This table contains calculated values of the density and mean nearest-neighbour distance for 12 crystals of space group Cmcm. The calculations were made with SevenNet-0+D3(BJ) in SevenNet 0.13.0. The mean atomic mass column follows directly from the formula, not from the calculations.

```
crystal  density (g/cm³)  mean atomic mass (u)  mean nearest-neighbour distance (Å)
NaPF4               2.35                    22                               1.7927
LiBF4               2.46                    16                               1.5075
NaBF4               2.54                    18                               1.5618
K2SiO3              3.04                    26                               2.0452
Li4GeO4             3.17                    18                               1.8467
MgTi2O5             3.62                    25                               1.8899
AgBF4               3.93                    32                               1.6019
MgZr2O5             4.35                    36                               2.0422
WO3                 5.95                    58                               1.8278
Ga2O3               6.63                    37                               1.9650
HfTe5               7.18                   136                               2.9117
MgHf2O5             7.22                    58                               2.0196
```

A tendency is seen for the mean nearest-neighbour distance to be larger in crystals whose mean atomic mass is higher. This does not hold for WO3 and K2SiO3. The mean atomic mass of WO3 is higher, 58 u against 26 u, while its mean nearest-neighbour distance is smaller, 1.8278 Å against 2.0452 Å.